Films that contain magnesium, calculated ionisation energy, electron affinity, minimum direct gap and mean nearest-neighbour distance

Unnamed-code calculations with r2SCAN gave the ionisation energy, electron affinity, minimum direct gap and mean nearest-neighbour distance of the 15 films that contain magnesium tabulated below.

| crystal | crystal structure | film | ionisation energy (eV) | electron affinity (eV) | minimum direct gap (eV) | mean nearest-neighbour distance (Å) |
|---|---|---|---|---|---|---|
| MgBi2O6(100) | P4_2/mnm | 7.3 Å | 8.2 | 7.027 | 1.18 | 2.04 |
| MgCd2O3(11-20) | P3m1 | 7.0 Å | 5.7 | 4.282 | 1.49 | 2.02 |
| MgSiP2(110) | I-42d | 16.2 Å | 5.6 | 4.234 | 1.40 | 2.30 |
| Mg2TaN3(010) | C2/m | 13.9 Å | 4.7 | 4.093 | 0.57 | 2.07 |
| MgZnHgTe3(11-20) | P3m1 | 11.2 Å | 5.4 | 3.855 | 1.58 | 2.69 |
| MgAlInO4(11-20) | R3m | 6.6 Å | 6.1 | 3.618 | 2.53 | 1.90 |
| MgCdS2(11-20) | P3m1 | 10.2 Å | 6.5 | 3.610 | 2.86 | 2.43 |
| Mg2CdHgTe4(11-20) | P3m1 | 6.9 Å | 5.7 | 3.514 | 2.18 | 2.76 |
| MgMoN2(11-20) | P6_3/mmc | 7.2 Å | 3.7 | 3.420 | 0.23 | 2.01 |
| MgZn4O5(110) | I4/mmm | 6.4 Å | 5.1 | 3.412 | 2.30 | 2.11 |
| Mg2Zn2CdTe5(010) | Imm2 | 4.4 Å | 5.8 | 3.240 | 2.55 | 2.65 |
| Mg2ZnO3(001) | Immm | 9.1 Å | 4.4 | 2.546 | 1.90 | 2.03 |
| Mg3Zn2O5(010) | Immm | 8.6 Å | 5.3 | 2.186 | 3.11 | 2.10 |
| MgTiO3(0001) | R-3 | 13.9 Å | 6.0 | 1.983 | 4.03 | 1.89 |
| Mg4ZnO5(010) | Immm | 8.4 Å | 5.1 | 1.694 | 3.40 | 2.09 |

The mean nearest-neighbour distance is largest for Mg2CdHgTe4(11-20) and smallest for MgTiO3(0001), at 2.76 Å and 1.89 Å. No clear link between mean nearest-neighbour distance and minimum direct gap appears here. MgMoN2(11-20) and Mg2ZnO3(001) have nearly the same mean nearest-neighbour distance (2.01 Å and 2.03 Å) but clearly different minimum direct gap (0.23 eV and 1.90 eV).